Ran 11 point defects in crystals that contain tungsten in the unnamed plane-wave code with r2SCAN. The table lists the resulting substitution energy and change in volume per atom.

| crystal | crystal structure | defect | substitution energy (eV) | change in volume (%) |
|---|---|---|---|---|
| TaWO4 | P-42_1m | F-doped, cell of 24 atoms | 0.21 | 1.0 |
| TaW2C | R-3m | Al-doped, cell of 28 atoms | -0.51 | -0.9 |
| WO3 | P4/ncc | Au-doped, cell of 32 atoms | 13.08 | -0.9 |
| Ba2CaWO6 | I4/m | K-doped, cell of 30 atoms | 4.70 | 0.2 |
| Zr2W2C3 | R3m | B-doped, cell of 28 atoms | 0.12 | 0.6 |
| WP2 | C2/m | As-doped, cell of 36 atoms | 0.56 | 0.6 |
| Pt2WMo | Pmm2 | Pb-doped, cell of 32 atoms | 2.43 | 1.5 |
| Ni4W | I4/m | Au-doped, cell of 30 atoms | 0.80 | 2.1 |
| NbW2Mo2C5 | P3m1 | Fe-doped, cell of 40 atoms | 2.14 | -1.0 |
| Ti3WC4 | R-3m | Ta-doped, cell of 32 atoms | 0.28 | 0.6 |
| WMo7N8 | Pmm2 | Sn-doped, cell of 32 atoms | 3.75 | 2.4 |

For change in volume per atom, Sn-doped WMo7N8 is at the top with 2.4 % and Fe-doped NbW2Mo2C5 at the bottom with -1.0 %. Checked substitution energy against change in volume per atom. No clear relation in this set. Of these crystals, 4 contain carbon. Their changes in volume per atom average -0.2 %, against 1.0 % for the others. Only neutral defects are considered. Atoms are exchanged with the pure elements.